We begin with a table of 14 point defects in crystals that contain oxygen. It shows the density of states near the Fermi level and maximum atomic spin moment of each crystal, calculated in GPAW 26.7.0 with PBE.

```
crystal    crystal structure                                      defect  DOS within 0.4 eV of the Fermi level (states/eV per atom)  max. spin moment of an atom (μB)
IrRu3O8                 Cmmm                   V-doped, cell of 24 atoms                                                       0.62                               0.3
Sr2Co2O5              P4/mmm                                    12.5% Mn                                                       0.52                               3.4
Fe4O3F5                 Amm2   O vacancy (site 3 of 3), cell of 23 atoms                                                       0.49                               3.6
SrFeNO2               P4/mmm                                       25% C                                                       0.48                               2.2
Cu4O3               I4_1/amd   O vacancy (site 1 of 2), cell of 27 atoms                                                       0.46                               0.2
CoPtO2                  R-3m                                      25% Cu                                                       0.44                               0.7
NaTiO2                  R-3m         Ti-on-Na antisite, cell of 28 atoms                                                       0.41                               0.4
TiCrO4                  Cmmm                  Fe-doped, cell of 24 atoms                                                       0.40                               2.0
HfV2MoO8                Cmmm                  Nb-doped, cell of 24 atoms                                                       0.38                               1.5
Ba2CaOsO6              Fm-3m                                     8.33% N                                                       0.30                               1.2
MoSnO4                  Cmmm            O interstitial, cell of 25 atoms                                                       0.28                               1.3
Ta3VO8                  Cmmm  Ta vacancy (site 2 of 2), cell of 23 atoms                                                       0.23                               1.2
Cu2As2O7                  C2                                      25% Ag                                                       0.19                               0.6
MnCdO2                  R-3m                  Bi-doped, cell of 28 atoms                                                       0.11                               4.3
```

Among these crystals, the density of states near the Fermi level is highest for V-doped IrRu3O8 and lowest for Bi-doped MnCdO2, with values of 0.62 states/eV per atom and 0.11 states/eV per atom respectively. We find no clear connection between density of states near the Fermi level and maximum atomic spin moment among these crystals.